**Computed defect formation energy and maximum shift of a host atom for point defects in crystals that contain gold**

This table gives calculated defect formation energy and maximum shift of a host atom for 15 point defects in crystals that contain gold. The calculations used SevenNet-0 and were run in SevenNet.

| crystal | crystal structure | defect | defect formation energy (eV) | max. shift of a host atom (Å) |
|---|---|---|---|---|
| NaAuF4 | I4/mcm | Au vacancy, cell of 23 atoms | 4.348 | 1.091 |
| In4Au | I4/mmm | Au vacancy, cell of 24 atoms | -0.480 | 0.448 |
| LaAuGe | P6_3mc | N interstitial, cell of 25 atoms | -0.528 | 0.415 |
| Na6CuAuO4 | Cmmm | Na vacancy (site 3 of 4), cell of 47 atoms | 1.879 | 0.384 |
| RbAuSe | Cmcm | Au-on-Se antisite, +1.6% biaxial strain in the (100) plane, cell of 24 atoms | 1.929 | 0.364 |
| CaAl9CoAu | P-6m2 | Al vacancy (2-fold site), cell of 23 atoms | 0.795 | 0.361 |
| Sr4Au3PtAs4 | P6_3/mmc | O interstitial, cell of 25 atoms | -2.077 | 0.347 |
| Au2O | Pn-3m | O vacancy, cell of 23 atoms | 0.478 | 0.336 |
| AuPdSn8 | C222 | H interstitial, cell of 31 atoms | 0.530 | 0.332 |
| Na2AuSn | F-43m | Au-on-Na antisite (next to 4 Na and 4 Sn), cell of 32 atoms | -0.273 | 0.270 |
| Li2AlAuAs2 | R3m | Li vacancy (4-fold site), cell of 23 atoms | 0.907 | 0.183 |
| CuAu7 | C2/m | Au vacancy (site 3 of 4), cell of 23 atoms | 0.435 | 0.158 |
| Zr2AuIrSn2 | R3m | Sn vacancy (10-fold site), cell of 23 atoms | 2.791 | 0.124 |
| Al4CuAu | I422 | Cu-on-Au antisite, cell of 24 atoms | 0.331 | 0.113 |
| ZnAu | CsCl type | Zn vacancy, cell of 31 atoms | -0.088 | 0.102 |

Among these crystals, the Au vacancy in NaAuF4 shows the largest maximum shift of a host atom (1.091 Å), while the Zn vacancy in ZnAu shows the smallest (0.102 Å). The maximum shift of a host atom and the defect formation energy of these crystals show no evident connection. Defect energies here are for neutral defects, with atoms exchanged with the pure elements.